The work function and mean nearest-neighbour distance given here for 14 films with (110) faces are results of PBEsol calculations run in VASP.

| crystal | crystal structure | film | work function (eV) | mean nearest-neighbour distance (Å) |
|---|---|---|---|---|
| GeSnSb2(110) | I-42d | 11.5 Å | 4.16 | 2.823 |
| LiMgSn(110) | half-Heusler | 11.2 Å | 4.12 | 2.799 |
| Al(110) | fcc | 8.5 Å | 3.95 | 2.796 |
| MnAu4(110) | I4/m | 4.5 Å | 5.10 | 2.686 |
| Al2Pd3Sn10(110) | – | 8 Å, Al at the surface | 4.42 | 2.671 |
| Cu2AgPt(110) | Pmm2 | 8.8 Å | 5.02 | 2.579 |
| Fe2NiPt3(110) | – | 11 Å, Ni at the surface | 5.16 | 2.575 |
| FeW3(110) | Fm-3m | 4.4 Å | 4.74 | 2.478 |
| AlNi(110) | – | 14 Å, Al at the surface | 4.84 | 2.451 |
| TiTaSi4(110) | F222 | 6.2 Å | 4.28 | 2.441 |
| Fe5Co3Ru2(110) | – | 10 Å, Ru at the surface | 5.14 | 2.426 |
| FeCo2Ge(110) | Heusler | 6.0 Å | 4.83 | 2.392 |
| Ta2VC3(110) | I4/mmm | 6.5 Å | 3.72 | 2.088 |
| GaB2N3(110) | – | 8 Å, Ga at the surface | 3.14 | 1.609 |

The largest mean nearest-neighbour distance in the table belongs to GeSnSb2(110), at 2.823 Å, and the smallest to GaB2N3(110), at 1.609 Å. Sorting by the mean nearest-neighbour distance gives no clear order in the work function. With a mean nearest-neighbour distance of 2.441 Å, TiTaSi4(110) is close to Fe5Co3Ru2(110) at 2.426 Å. The work function of TiTaSi4(110), 4.28 eV, differs clearly from the 5.14 eV of Fe5Co3Ru2(110).